# Computed mean nearest-neighbour distance and elastic constant C11 across crystals of space group P3m1

The table below lists the mean nearest-neighbour distance and elastic constant C11 of 9 crystals of space group P3m1. All values were calculated with PET-MAD-S 1.6+D3(BJ) in UPET 0.3.1.

| crystal | mean nearest-neighbour distance (Å) | C11 (GPa) |
|---|---|---|
| Al2CS | 2.0256 | 229.5 |
| Zn3CdSeS3 | 2.3522 | 104.4 |
| Ga8Te2Se5S | 2.4634 | 92.0 |
| TiSnS4 | 2.4958 | 137.1 |
| GeSnSeS3 | 2.5213 | 119.3 |
| Zr3TiSe4S4 | 2.5729 | 122.4 |
| GaIn3TeSe3 | 2.6356 | 69.1 |
| YAgSe2 | 2.6630 | 90.7 |
| NaBiTeSe | 2.8692 | 37.7 |

No crystal here exceeds Al2CS in elastic constant C11, which reaches 229.5 GPa, and none falls below NaBiTeSe, which comes to 37.7 GPa. The mean nearest-neighbour distance and the elastic constant C11 move mostly in opposite directions: a larger mean nearest-neighbour distance usually goes with a lower elastic constant C11. The tendency does not hold for Zr3TiSe4S4 compared with Ga8Te2Se5S. With 2.5729 Å its mean nearest-neighbour distance is larger than the 2.4634 Å of Ga8Te2Se5S, while its elastic constant C11 of 122.4 GPa is higher than 92.0 GPa. If only the 6 crystals that contain sulfur are taken, the mean elastic constant C11 is 134.1 GPa. For the crystals that remain it is 65.8 GPa.